Point defects in crystals that contain antimony and their calculated change in volume per atom and distance to the site's neighbours

The change in volume per atom and distance to the site's neighbours of the 14 point defects in crystals that contain antimony in the following table are calculated values, obtained with LDA as implemented in CP2K.

\begin{tabular}{lrrrr}
\hline
crystal & crystal structure & defect & change in volume (\%) & mean distance to neighbours (Å) \\
\hline
AlIn2Sb2As & P3m1 & Pb-doped, +2\% biaxial strain in the (0001) plane, cell of 24 atoms & 0.77 & 2.827 \\
GaCdSbSe & R3m & 14.3\% Ag & -1.03 & 2.604 \\
Ga3In2Sb5 & Imm2 & 20\% Ge & -4.68 & 2.460 \\
GeSb2Te4 & R3m & 25\% Mg & 0.18 & 2.824 \\
GeBiSbTe4 & R3m & Se-doped, cell of 28 atoms & -1.01 & 2.861 \\
GaGe2SbTe5 & P3m1 & 12.5\% In & 0.86 & 2.977 \\
Zr2CuSb3 & P-4m2 & Ge-doped, cell of 24 atoms & -1.28 & 2.758 \\
Bi3Sb3Te8Se & Cm & Sn-doped, cell of 30 atoms & -0.74 & 3.098 \\
TiSb2 & I4/mcm & Sn-doped, cell of 24 atoms & -0.11 & 2.901 \\
SbTe & P-3m1 & 4.17\% Bi & 0.42 & 2.972 \\
AlIn2SbAs2 & P3m1 & 25\% Cd & -1.16 & 2.636 \\
Al5InSb6 & Pm & Ge-doped, cell of 24 atoms & -1.89 & 2.466 \\
GeSb4Te7 & P-3m1 & Bi-doped, cell of 36 atoms & -0.47 & 3.033 \\
In2SbAs & P-4m2 & Al-doped, cell of 32 atoms & -1.21 & 2.566 \\
\hline
\end{tabular}

The change in volume per atom is largest for GaGe2SbTe5 with 12.5% In, at 0.86 %, and smallest for Ga3In2Sb5 with 20% Ge, at −4.68 %. The change in volume per atom and the distance to the site's neighbours tend to rise together: where the change in volume per atom is larger, the distance to the site's neighbours is mostly larger too. The tendency does not hold for every pair. Pb-doped AlIn2Sb2As has the larger change in volume per atom (0.77 % against −0.74 % for Sn-doped Bi3Sb3Te8Se), yet its distance to the site's neighbours of 2.827 Å is smaller than that of Sn-doped Bi3Sb3Te8Se, at 3.098 Å. For the 5 crystals that contain indium, the mean change in volume per atom comes to −1.63 %, and for the others to −0.35 %.